Calculations with the unnamed code at the PBE level yielded the defect formation energy, outward shift of the neighbours, density of states near the Fermi level and maximum shift of a host atom reported below for 10 hafnium vacancies.

```
crystal    crystal structure                                              defect  defect formation energy (eV)  mean outward shift of neighbours (Å)  DOS within 0.4 eV of the Fermi level (states/eV per atom)  max. shift of a host atom (Å)
Hf6NiSb2               P-62m         Hf vacancy (14-fold site), cell of 26 atoms                          2.78                                -0.151                                                       0.74                            0.2
Hf4CN3                  Cmmm  Hf vacancy (next to 2 C and 4 N), cell of 31 atoms                          3.48                                 0.081                                                       0.22                            0.1
Hf2W2C3                 R-3m                        Hf vacancy, cell of 27 atoms                          2.95                                -0.056                                                       0.41                            0.2
Hf3ZnN                  Cmcm         Hf vacancy (14-fold site), cell of 29 atoms                          3.25                                 0.048                                                       0.63                            0.1
Hf3NbC4                 R-3m          Hf vacancy (site 2 of 2), cell of 31 atoms                          8.76                                 0.085                                                       0.31                            0.1
ZrHf2CN2                P3m1  Hf vacancy (next to 3 C and 3 N), cell of 23 atoms                          4.53                                 0.102                                                       0.17                            0.1
ZrHf5N6                P-62m          Hf vacancy (site 2 of 2), cell of 35 atoms                          3.47                                 0.105                                                       0.26                            0.1
Zr2HfN3                 P2/m                        Hf vacancy, cell of 23 atoms                          2.46                                 0.118                                                       0.27                            0.1
ZrHf                 WC type                        Hf vacancy, cell of 35 atoms                          2.22                                -0.008                                                       1.05                            0.0
HfTaNb2C3                R3m                        Hf vacancy, cell of 27 atoms                          3.83                                 0.013                                                       0.41                            0.1
```

In general, a larger outward shift of the neighbours goes along with a lower density of states near the Fermi level in this set. This trend does not hold for every pair, however. Of the Hf vacancy in Zr2HfN3 and the Hf vacancy in Hf4CN3, the Hf vacancy in Zr2HfN3 has the larger outward shift of the neighbours (0.118 Å against 0.081 Å), yet its density of states near the Fermi level (0.27 states/eV per atom) is higher than that of the Hf vacancy in Hf4CN3 (0.22 states/eV per atom).